Point defects in crystals that contain scandium: defect formation energy and maximum gap near the Fermi level

Listed here are defect formation energy and maximum gap near the Fermi level for 15 point defects in crystals that contain scandium. They were obtained from calculations with VASP at the PBEsol level.

```
crystal	crystal structure	defect	defect formation energy (eV)	max. gap near the Fermi level (eV)
YScO3	R3c	Y-on-Sc antisite, cell of 30 atoms	0.351	4.52
Sc2Si2O7	C2/m	Sc-on-Si antisite, cell of 33 atoms	2.791	4.43
LuScAlInO6	R3	Al-on-Sc antisite, cell of 40 atoms	1.914	3.28
ScTaO4	Pc	Ta-on-Sc antisite, cell of 24 atoms	3.746	2.80
ScGa2InO6	R3	Ga-on-In antisite, cell of 40 atoms	-0.566	2.79
ScAlIn2O6	R3	Al-on-Sc antisite, cell of 40 atoms	1.563	2.40
ScZnAlO4	R3m	O vacancy (next to 3 Sc and 1 Zn), −3% biaxial strain in the (0001) plane, cell of 27 atoms	5.560	2.05
ScAl3O6	Cm	O vacancy (next to 2 Al and 1 Sc), cell of 29 atoms	6.383	1.87
ScIn2Cu3O6	C2/m	Cu vacancy (site 1 of 2), cell of 35 atoms	1.200	1.08
Sc2InN3	P-3m1	F interstitial, cell of 25 atoms	1.175	1.04
ScSbTe2Se	–	Sb-on-Sc antisite, sheet, cell of 35 atoms	2.478	0.95
ScGeBiTe4	–	Bi-on-Sc antisite, sheet, cell of 28 atoms	2.274	0.94
YScAl2In2N6	P3m1	N vacancy (site 2 of 6), cell of 35 atoms	2.659	0.93
ScInCu2O4	P-3m1	In-on-Sc antisite, cell of 32 atoms	5.297	0.78
YScInN3	P3m1	N interstitial, cell of 25 atoms	2.652	0.21
```

Within this set, the maximum gap near the Fermi level does not follow the defect formation energy in any evident way.